### Computed distance to the site's neighbours, change in volume per atom and substitution energy of point defects in crystals that contain indium

For 10 point defects in crystals that contain indium, the distance to the site's neighbours, change in volume per atom and substitution energy were computed with SevenNet 0.13.0 using SevenNet-l3i5. The values are collected in the table below.

| crystal | crystal structure | defect | mean distance to neighbours (Å) | change in volume (%) | substitution energy (eV) |
|---|---|---|---|---|---|
| GaIn3N4 | P3m1 | O-doped, cell of 32 atoms | 2.246 | 0.526 | -2.5 |
| In2Au3Pd6Bi | I4/mmm | Mg-doped, cell of 24 atoms | 2.979 | 0.111 | -0.8 |
| Al4In4SbAs7 | Pm | Se-doped, cell of 32 atoms | 2.710 | 0.386 | -0.4 |
| In | bcc | Pb-doped, cell of 32 atoms | 3.377 | 0.540 | 0.0 |
| In3CuAs2Te2 | P-4m2 | Mn-doped, cell of 32 atoms | 2.715 | 1.336 | 0.1 |
| AlIn5As6 | Cm | Sn-doped, cell of 24 atoms | 2.693 | 0.457 | 0.6 |
| AlIn5N6 | P3m1 | As-doped, cell of 36 atoms | 2.499 | 3.552 | 1.4 |
| Al2In5AsP6 | Imm2 | Hg-doped, cell of 28 atoms | 2.592 | 1.389 | 1.7 |
| Ba3In2SeO5 | P4/mmm | Bi-doped, cell of 44 atoms | 3.985 | 2.148 | 2.6 |
| Ga3InO6 | Cm | N-doped, cell of 30 atoms | 1.995 | 0.768 | 4.6 |

At the upper end of the substitution energy values stands N-doped Ga3InO6 with 4.6 eV. The lower end is held by O-doped GaIn3N4, with -2.5 eV. A larger change in volume per atom generally goes along with a higher substitution energy in this table. A comparison of As-doped AlIn5N6 with N-doped Ga3InO6 runs the other way. With 3.552 % against 0.768 %, the change in volume per atom of As-doped AlIn5N6 is larger, while its substitution energy, 1.4 eV against 4.6 eV, is lower. All defects considered here are neutral. Their energies are given for atoms exchanged with the pure elements.